Results for crystals of space group P4/nmm that contain oxygen: lattice parameter a and band gap

For this part of the work we calculated the lattice parameter a and band gap of 10 crystals of space group P4/nmm that contain oxygen, using rev-vdW-DF2 as implemented in VASP, and the results are collected in the table below.

```
crystal    a (Å)  band gap (eV)
CuGeO2     3.742            0.0
FeCuTeO    3.879            0.0
CuSn2O3    3.837            0.0
Bi2Se2O    4.062            0.8
Ca2FeClO3  3.796            0.0
FeCuSO     3.835            0.0
CaSn2O3    4.021            1.4
Bi2Te2O    4.218            0.4
Bi2S2O     3.969            0.9
CdGeO2     3.951            1.3
```

The table suggests that a larger lattice parameter a goes, more often than not, with a larger band gap. Against this trend, Bi2Te2O combines a larger lattice parameter a than CdGeO2 (4.218 Å versus 3.951 Å) with a band gap that is smaller (0.4 eV versus 1.3 eV). The values Bi2S2O 0.9 eV, Bi2Se2O 0.8 eV, Bi2Te2O 0.4 eV show the band gap falling with every step down the group of the one element that changes.